### Ionisation energy, electron affinity and minimum direct gap for films with (110) faces, as calculated

For 11 films with (110) faces, the table gives the ionisation energy, electron affinity and minimum direct gap. These are calculated values, obtained with PBEsol in GPAW. We did not relax the structures with the same method: that step had already been done with PBE.

| crystal | crystal structure | film | ionisation energy (eV) | electron affinity (eV) | minimum direct gap (eV) |
|---|---|---|---|---|---|
| InAs(110) | zinc blende | 13.1 Å | 4.887 | 4.4 | 0.46 |
| TiSnS4(110) | Imma | 10.2 Å | 6.290 | 5.5 | 0.82 |
| BP(110) | zinc blende | 11.3 Å | 5.557 | 5.4 | 1.03 |
| AgInTe2(110) | I-42d | 7.0 Å | 5.284 | 4.2 | 1.23 |
| Si(110) | diamond | 5.8 Å, H-capped | 4.853 | 3.4 | 1.40 |
| Ga3AsP2(110) | – | 12 Å, As at the surface | 5.096 | 4.1 | 1.56 |
| GaAs(110) | zinc blende | 4.1 Å | 5.186 | 3.6 | 1.85 |
| SiSn(110) | zinc blende | 4.3 Å, H-capped | 4.995 | 3.1 | 1.94 |
| CaV2O6(110) | C2/m | 10.4 Å | 7.276 | 4.9 | 2.40 |
| CaHF(110) | half-Heusler | 11.6 Å | 4.884 | 0.8 | 4.46 |
| SiO2(110) | C222_1 | 4.4 Å | 8.344 | 2.9 | 5.42 |

The minimum direct gap ranges from 0.46 eV for InAs(110) up to 5.42 eV for SiO2(110). On the whole, the electron affinity is smaller where the minimum direct gap is larger, although this is a tendency and not a strict rule.

One exception: CaV2O6(110) has a larger minimum direct gap than Si(110) (2.40 eV against 1.40 eV), while its electron affinity is larger (4.9 eV against 3.4 eV). Likewise, BP(110) has a larger minimum direct gap than InAs(110) (1.03 eV and 0.46 eV), while its electron affinity is larger: 5.4 eV for BP(110) and 4.4 eV for InAs(110).